Here are the isotopically pure lattice thermal conductivity at 300 K, density and maximum zone-centre phonon frequency without LO shift of 6 crystals of three elements, as obtained from r2SCAN calculations with the unnamed plane-wave code.

```json
[
  {"crystal": "Al2Ga3N5", "structure": "Imm2", "lattice thermal conductivity at 300 K, single isotopes (W/(m K))": 103.1, "density (g/cm³)": 5.04, "max. phonon at Γ, no LO shift (cm⁻¹)": 765.30},
  {"crystal": "AlGa3Sb4", "structure": "Amm2", "lattice thermal conductivity at 300 K, single isotopes (W/(m K))": 36.2, "density (g/cm³)": 5.18, "max. phonon at Γ, no LO shift (cm⁻¹)": 324.36},
  {"crystal": "GeSn3O8", "structure": "Cmmm", "lattice thermal conductivity at 300 K, single isotopes (W/(m K))": 30.3, "density (g/cm³)": 6.78, "max. phonon at Γ, no LO shift (cm⁻¹)": 787.64},
  {"crystal": "MgZn2S3", "structure": "Cmc2_1", "lattice thermal conductivity at 300 K, single isotopes (W/(m K))": 15.6, "density (g/cm³)": 3.38, "max. phonon at Γ, no LO shift (cm⁻¹)": 384.22},
  {"crystal": "YBiO4", "structure": "C2/c", "lattice thermal conductivity at 300 K, single isotopes (W/(m K))": 4.0, "density (g/cm³)": 7.59, "max. phonon at Γ, no LO shift (cm⁻¹)": 641.02},
  {"crystal": "ZnTlF3", "structure": "cubic perovskite", "lattice thermal conductivity at 300 K, single isotopes (W/(m K))": 2.1, "density (g/cm³)": 7.75, "max. phonon at Γ, no LO shift (cm⁻¹)": 358.65}
]
```

The isotopically pure lattice thermal conductivity at 300 K and the density tend to move in opposite directions in this table. An exception to this is AlGa3Sb4 compared with MgZn2S3. Its isotopically pure lattice thermal conductivity at 300 K is higher (36.2 W/(m K) against 15.6 W/(m K)), and still its density (5.18 g/cm³) is higher than that of MgZn2S3 (3.38 g/cm³). The density ranges from 3.38 g/cm³ for MgZn2S3 up to 7.75 g/cm³ for ZnTlF3.